Here are 9 point defects in crystals that contain nitrogen. We calculated their density of states near the Fermi level and defect formation energy with PBE, using GPAW.

| crystal | crystal structure | defect | DOS within 0.4 eV of the Fermi level (states/eV per atom) | defect formation energy (eV) |
|---|---|---|---|---|
| Ta2NbN3 | Pmc2_1 | Nb-on-Ta antisite (3-fold site), cell of 24 atoms | 0.128 | -0.1 |
| Hf7TiC4N4 | Pmm2 | C vacancy (next to 4 Hf and 2 Ti), cell of 31 atoms | 0.260 | 1.8 |
| Zn3BN3 | P4/mmm | B vacancy, cell of 27 atoms | 0.278 | 4.3 |
| Hf5Nb3N8 | P2/m | Nb-on-Hf antisite (site 2 of 3), cell of 32 atoms | 0.294 | 1.2 |
| HfTiN2 | P-6m2 | N vacancy, cell of 35 atoms | 0.329 | 2.8 |
| Zr3TiN4 | Pmmm | H interstitial, cell of 33 atoms | 0.361 | 1.5 |
| HfTi2N3 | Immm | Hf-on-Ti antisite, cell of 30 atoms | 0.408 | 0.1 |
| TiVCN | R3m | C vacancy, cell of 27 atoms | 0.486 | 0.4 |
| Zr6CN3 | R3 | N vacancy (site 2 of 3), cell of 29 atoms | 0.609 | 3.6 |

The defect formation energy doesn't tell you much about the density of states near the Fermi level here. They aren't related in any clear way. For the density of states near the Fermi level, the two ends are the N vacancy in Zr6CN3 at 0.609 states/eV per atom and the Nb-on-Ta antisite in Ta2NbN3 at 0.128 states/eV per atom. Now group them. Crystals that contain carbon: 3 of them, mean density of states near the Fermi level 0.452 states/eV per atom. All the others: mean density of states near the Fermi level 0.300 states/eV per atom.

These are neutral defects. Any atom added or removed comes from or goes to the pure element.